Calculated minimum direct gaps of crystals of space group Pnma

The following values are calculated, not measured: minimum direct gaps for 8 crystals of space group Pnma, obtained with HSE06 in the unnamed plane-wave code. Before these calculations, the structures were relaxed with a different method, PBE. The mean atomic mass is not a result of the calculations. It follows directly from the formula.

```
crystal  minimum direct gap (eV)  mean atomic mass (u)
AlHO2                        7.4                 15.00
ScHO2                        6.5                 19.49
TiSO5                        3.6                 22.85
GaHO2                        5.1                 25.68
SnSO5                        2.0                 32.97
SnSeO5                       1.2                 39.67
SnTeO5                       0.8                 46.62
SrCaSi                       0.9                 51.93
```

The mean atomic mass and the minimum direct gap broadly move in opposite directions. Crystals with a higher mean atomic mass mostly have a smaller minimum direct gap. One departure from the trend: GaHO2 has a higher mean atomic mass than TiSO5 (25.68 u versus 22.85 u), while its minimum direct gap is larger (5.1 eV versus 3.6 eV). For SnSO5 2.0 eV, SnSeO5 1.2 eV, SnTeO5 0.8 eV, with one element exchanged down the periodic table, the minimum direct gap decreases monotonically.